We calculated the band gap on the k-point mesh and volume per atom of 9 crystals that contain fluorine with PBE+U in VASP. The results are collected in the table. Gaps under 0.1 eV are given as zero.

```
crystal,gap on the k-point mesh (eV),volume per atom (Å³)
GaCoAg2F7 (Imma),1.50,13.92
VCoO2F4 (P3_1),1.66,13.49
Co3Bi4O6F6 (P1),2.49,15.15
SrVF5 (C2/c),2.55,16.83
Mn2Ni2OF6 (Fd-3m),2.58,11.88
Rb2KNiF6 (P-1),2.63,17.76
LiMnCrF6 (P4_2nm),3.04,12.10
Ba4Fe3F14 (P-62m),3.71,16.29
GaTlNiF6 (P-31c),3.77,13.74
```

Rb2KNiF6 shows the largest volume per atom in the table, 17.76 Å³, while Mn2Ni2OF6 shows the smallest, 11.88 Å³. In this table, the volume per atom and the band gap on the k-point mesh show no clear relation. The volume per atom hardly distinguishes GaCoAg2F7 from GaTlNiF6, at 13.92 Å³ and 13.74 Å³. The band gap on the k-point mesh, at 1.50 eV and 3.77 eV, does.